The following table covers 8 films that contain aluminium and gives their minimum direct gap and electron affinity as calculated with HSE06 in VASP 6.6.1. We relax all structures with r2SCAN before these calculations.

| crystal | crystal structure | film | minimum direct gap (eV) | electron affinity (eV) |
|---|---|---|---|---|
| Al3SbAs2(11-20) | P3m1 | 6.2 Å | 0.838 | 4.8 |
| AlTlAsP(11-20) | P3m1 | 6.2 Å | 1.489 | 4.5 |
| Al3Sb2As(010) | Imm2 | 19.1 Å | 1.749 | 4.0 |
| YAl2GaN4(010) | C2/m | 7.7 Å | 0.781 | 4.0 |
| GaAlAs2(11-20) | R3m | 8.0 Å | 2.206 | 3.9 |
| SrAlSnH(11-20) | P3m1 | 6.7 Å | 0.867 | 3.7 |
| Al4Sb3As(11-20) | R3m | 4.3 Å | 2.368 | 3.5 |
| ScAl3N4(11-20) | P3m1 | 8.0 Å | 3.572 | 2.1 |

ScAl3N4(11-20) tops the table in minimum direct gap with 3.572 eV. YAl2GaN4(010) sits at the bottom with 0.781 eV. A larger minimum direct gap usually goes with a smaller electron affinity in this set. One exception is Al3Sb2As(010) compared with SrAlSnH(11-20). Its minimum direct gap is larger (1.749 eV against 0.867 eV), while its electron affinity is larger (4.0 eV against 3.7 eV).